### Films that contain silicon: ionisation energy, electron affinity and band gap

The table lists the ionisation energy, electron affinity and band gap of 16 films that contain silicon, calculated with PBE in GPAW 26.7.0. Crystal structures come from a prior relaxation with PBEsol.

```
crystal,crystal structure,film,ionisation energy (eV),electron affinity (eV),band gap (eV)
Zn5Si5Te2C5S3(11-20),–,"8 Å, Te at the surface",4.479,3.8,0.646
SiGeSn(001),C2/m,"16.0 Å, H-capped",4.436,3.8,0.651
HfSiC2(11-20),R3m,9.8 Å,3.726,2.9,0.792
Si3GeSn2(100),Imm2,"6.2 Å, H-capped",4.533,3.4,1.124
Si2Ge(110),C2/m,"11.1 Å, H-capped",4.691,3.4,1.293
Si2GeSnC2(010),Cm,3.4 Å,4.891,3.6,1.302
Si3Ge(110),Pmn2_1,"10.4 Å, H-capped",4.936,3.6,1.355
Si15Sb2N18(0001),–,"7 Å, Sb at the surface",5.006,3.5,1.533
SiC(110),zinc blende,"13.9 Å, H-capped",5.003,3.3,1.698
SiO2(001),rutile,9.4 Å,6.681,4.1,2.550
Y2Si3N4O3(100),P-42_1m,3.8 Å,4.974,2.4,2.573
SiGeO4(001),P2_1,21.1 Å,8.067,5.1,2.919
Si2CN4(100),Aea2,5.5 Å,6.214,2.7,3.529
Si2N2O(110),Cmc2_1,9.4 Å,6.491,2.8,3.712
Y2HfSiO7(010),Cm,13.8 Å,5.560,1.7,3.896
K2SiF6(110),Fm-3m,11.5 Å,8.104,1.5,6.641
```

The largest band gap belongs to K2SiF6(110), the smallest to Zn5Si5Te2C5S3(11-20). As a rule, a higher ionisation energy goes with a larger band gap in this table. Compare SiO2(001) and Y2HfSiO7(010): the ionisation energy is 6.681 eV against 5.560 eV, the band gap 2.550 eV against 3.896 eV, so SiO2(001) combines a higher ionisation energy with a band gap that is smaller. Mean band gap: 1.026 eV for the 3 crystals that contain tin, 2.549 eV for the rest. The band gap of SiGeO4(001) is 2.919 eV, that of K2SiF6(110) 6.641 eV, although their ionisation energy is nearly the same (8.067 eV against 8.104 eV).